Table of density of states near the Fermi level and volume per atom for crystals of space group Imm2

The following 12 crystals of space group Imm2 were calculated with LDA in SIESTA 5.4.2, and the table gives their density of states near the Fermi level and volume per atom.

```
crystal	DOS within 0.2 eV of the Fermi level (states/eV per atom)	volume per atom (Å³)
Zr2SeS	0.105	18.21
Si3Sn2	0.045	25.01
Si4Ge2SnC3	0.177	15.71
Ge5C	0.067	18.49
FeNiPd	0.729	11.86
Ti2SeS	0.194	15.30
ZrHfW2Mo2	0.477	17.51
Si2GeSnC2	0.245	14.62
Hf2SeS	0.073	17.43
Ge3C2	0.145	13.75
HfTiW2Mo2	0.490	16.87
GeSn	0.097	28.36
```

At the upper end of the density of states near the Fermi level range is FeNiPd with 0.729 states/eV per atom. At the lower end is Si3Sn2 with 0.045 states/eV per atom. A higher density of states near the Fermi level mostly goes with a smaller volume per atom in this set. ZrHfW2Mo2 and Ge3C2 do not follow this tendency. ZrHfW2Mo2 has the higher density of states near the Fermi level (0.477 states/eV per atom against 0.145 states/eV per atom), but its volume per atom (17.51 Å³) is larger than that of Ge3C2 (13.75 Å³). One more exception is given by Zr2SeS and Hf2SeS. Although the density of states near the Fermi level of Zr2SeS is higher (0.105 states/eV per atom compared with 0.073 states/eV per atom), the volume per atom of Zr2SeS is larger (18.21 Å³ compared with 17.43 Å³). Replacing one element by the next one down its group reduces the density of states near the Fermi level at every step: Ti2SeS 0.194 states/eV per atom, Zr2SeS 0.105 states/eV per atom, Hf2SeS 0.073 states/eV per atom.